Point defects in crystals that contain silicon: maximum shift of a host atom, defect formation energy, outward shift of the neighbours and density of states near the Fermi level

For 16 point defects in crystals that contain silicon, the table gives the maximum shift of a host atom, defect formation energy, outward shift of the neighbours and density of states near the Fermi level as calculated in GPAW 26.7.0 at the PBE level.

| crystal | crystal structure | defect | max. shift of a host atom (Å) | defect formation energy (eV) | mean outward shift of neighbours (Å) | DOS within 0.4 eV of the Fermi level (states/eV per atom) |
|---|---|---|---|---|---|---|
| NbSiC2 | P6_3mc | Si vacancy, cell of 31 atoms | 0.25 | 4.00 | 0.201 | 0.383 |
| Y10Si3Ge3 | P-62m | Y vacancy (next to 3 Ge), cell of 31 atoms | 0.21 | 3.03 | 0.101 | 0.685 |
| Ta10Si3Ge3 | Fmm2 | Ta vacancy (next to 2 Ge, 3 Si and 6 Ta), cell of 31 atoms | 0.39 | 2.62 | -0.050 | 0.370 |
| W2MoSi5Ge | Cm | Si vacancy (next to 1 Ge, 1 Mo, 4 Si and 4 W), cell of 26 atoms | 0.14 | 2.50 | -0.007 | 0.361 |
| W3MoSi7Ge | I4mm | Si vacancy (next to 1 Ge, 4 Si and 5 W), cell of 23 atoms | 0.17 | 2.48 | -0.032 | 0.336 |
| W3Si4Ge2 | Fmm2 | W vacancy (next to 4 Ge and 6 Si), cell of 26 atoms | 0.16 | 2.31 | -0.025 | 0.198 |
| CaSi2 | R-3m | Si vacancy (site 2 of 2), cell of 23 atoms | 0.13 | 2.27 | 0.061 | 0.261 |
| Si6Ge5C | P3m1 | Si vacancy (site 3 of 6), cell of 35 atoms | 0.35 | 2.15 | -0.324 | 0.197 |
| ZrCuSiAs | P4/nmm | As vacancy, cell of 31 atoms | 0.14 | 2.11 | -0.052 | 0.236 |
| YAlSi | Cmcm | Si vacancy, cell of 35 atoms | 0.07 | 1.47 | -0.015 | 0.337 |
| Si5Ge2C3 | Cm | Si-on-C antisite (site 1 of 3), cell of 30 atoms | 0.42 | 1.45 | 0.301 | 0.131 |
| SrAl2Si2 | P-3m1 | Al-on-Si antisite, cell of 30 atoms | 0.05 | 1.18 | 0.033 | 0.208 |
| NbReSi4 | C2/m | Re-on-Nb antisite, cell of 36 atoms | 0.03 | 0.94 | -0.005 | 0.229 |
| Si7C | P-43m | C-on-Si antisite (next to 1 C), cell of 32 atoms | 0.32 | 0.50 | -0.322 | 0.100 |
| SnGeSiC | R3m | Ge-on-Si antisite, −2% biaxial strain in the (0001) plane, cell of 28 atoms | 0.07 | 0.48 | 0.057 | 0.077 |
| Si4Ge2SnC3 | P3m1 | Si-on-Ge antisite (3-fold site), cell of 30 atoms | 0.05 | -0.27 | -0.038 | 0.151 |

There is a tendency for the defect formation energy to be higher when the density of states near the Fermi level is higher. The Si vacancy in YAlSi and the W vacancy in W3Si4Ge2 run counter to this tendency. The density of states near the Fermi level of the Si vacancy in YAlSi (0.337 states/eV per atom) exceeds that of the W vacancy in W3Si4Ge2 (0.198 states/eV per atom), whereas the defect formation energy of the Si vacancy in YAlSi (1.47 eV) is lower than that of the W vacancy in W3Si4Ge2 (2.31 eV). The Re-on-Nb antisite in NbReSi4 and the Si vacancy in Si6Ge5C also go against the tendency. With 0.229 states/eV per atom, the Re-on-Nb antisite in NbReSi4 has a higher density of states near the Fermi level than the Si vacancy in Si6Ge5C with 0.197 states/eV per atom. Its defect formation energy is nevertheless lower: 0.94 eV against 2.15 eV. The Y vacancy in Y10Si3Ge3 has the highest density of states near the Fermi level in the table, 0.685 states/eV per atom, and the Ge-on-Si antisite in SnGeSiC has the lowest density of states near the Fermi level, 0.077 states/eV per atom.

Defect energies are given for neutral defects, with atoms exchanged with the pure elements.